Calculations with PBEsol in Quantum ESPRESSO 7.5 supply the defect formation energy and density of states near the Fermi level of 10 point defects in crystals that contain strontium, and the table collects the results.

```
crystal     crystal structure                                      defect  defect formation energy (eV)  DOS within 0.4 eV of the Fermi level (states/eV per atom)
KSrNbPO6                F-43m            H interstitial, cell of 41 atoms                           1.6                                                        0.3
BaSr4                    R-3m           Sr interstitial, cell of 36 atoms                           1.7                                                        1.4
SrSi2                    R-3m                Sr vacancy, cell of 35 atoms                           1.4                                                        0.2
Sr3TiNb2O9              P-3m1  Sr vacancy (site 1 of 2), cell of 29 atoms                           3.1                                                        0.2
Sr2CaTa3O9             P4/mmm  Ta vacancy (site 1 of 2), cell of 29 atoms                           1.3                                                        0.1
Sr4LiMg                  I422         Sr-on-Mg antisite, cell of 24 atoms                           0.7                                                        1.2
SrPd2             cubic Laves                Sr vacancy, cell of 23 atoms                           2.0                                                        0.4
SrCa6Pb                P4/mmm           Ca interstitial, cell of 33 atoms                           1.5                                                        0.9
SrAg4SbAs                 R3m  Ag vacancy (6-fold site), cell of 27 atoms                           0.3                                                        0.2
Sr2ZrRuO6                I4/m                Sr vacancy, cell of 29 atoms                           5.9                                                        0.3
```

The density of states near the Fermi level ranges from 0.1 states/eV per atom for the Ta vacancy in Sr2CaTa3O9 up to 1.4 states/eV per atom for the Sr interstitial in BaSr4, so these two crystals mark the lowest and the highest density of states near the Fermi level in the table. Comparing the defect formation energy with the density of states near the Fermi level across the table, we find no consistent pattern connecting them. Among the crystals in the table, 4 contain oxygen. Their mean density of states near the Fermi level is 0.2 states/eV per atom, whereas the mean for the others is 0.7 states/eV per atom. Throughout, the defects carry no charge, and their energies assume that atoms are exchanged with the pure elements.